**Crystals of three elements: calculated Fermi velocity, Drude plasma energy and product of resistivity and mean free path**

The table below lists the Fermi velocity, Drude plasma energy and product of resistivity and mean free path of 19 crystals of three elements, as calculated with r2SCAN in the unnamed code. The structures used here were relaxed beforehand with PBEsol, a separate method from the one used for the properties.

```
crystal	structure	mean Fermi velocity (×10⁵ m/s)	Drude plasma energy (eV)	resistivity × mean free path (×10⁻¹⁶ Ω m²)
TiMoGe	R3m	1.9	2.18	23.6
LuNiC2	Amm2	4.4	3.41	20.9
LaNiC2	Amm2	3.1	3.24	16.1
TiMoC	R3m	2.7	3.37	13.9
Ti2CuRh	P4mm	2.8	3.68	12.1
TiCu2Mo	P4mm	2.2	3.43	12.0
TaSiC2	P-4m2	4.2	4.69	10.7
Ti2CuRu	P4mm	2.9	4.10	10.2
CoCu2Mo	P4mm	3.4	5.07	10.0
Al2CuPt	P4/mmm	10.7	7.55	9.8
NbSiC2	P-4m2	3.5	4.69	9.7
AlNiPt	I4mm	5.5	5.85	9.6
ZrAlCd2	Heusler	4.4	5.41	9.2
MoSiC2	P-4m2	3.9	5.43	8.0
ZrAlGa2	Heusler	5.0	6.31	7.9
LiPd2Ge	Heusler	7.8	7.32	7.7
AlNiCu	I4mm	6.8	6.96	7.4
Ti2AlCu	I4/mmm	3.3	5.12	7.3
AlNiCu2	F-43m	8.4	8.01	6.7
```

Of the crystals in the table, Al2CuPt has the highest Fermi velocity, at 10.7 ×10⁵ m/s, and TiMoGe the lowest Fermi velocity, at 1.9 ×10⁵ m/s. For most pairs of crystals in the table, the one whose Drude plasma energy is higher also has the higher Fermi velocity. A counterexample appears with Ti2AlCu and LuNiC2: with 5.12 eV against 3.41 eV, Ti2AlCu has the higher Drude plasma energy, and still its Fermi velocity is lower, at 3.3 ×10⁵ m/s compared with 4.4 ×10⁵ m/s. For the 6 entries that contain titanium, the Fermi velocity averages 2.6 ×10⁵ m/s, compared with 5.5 ×10⁵ m/s for all other entries.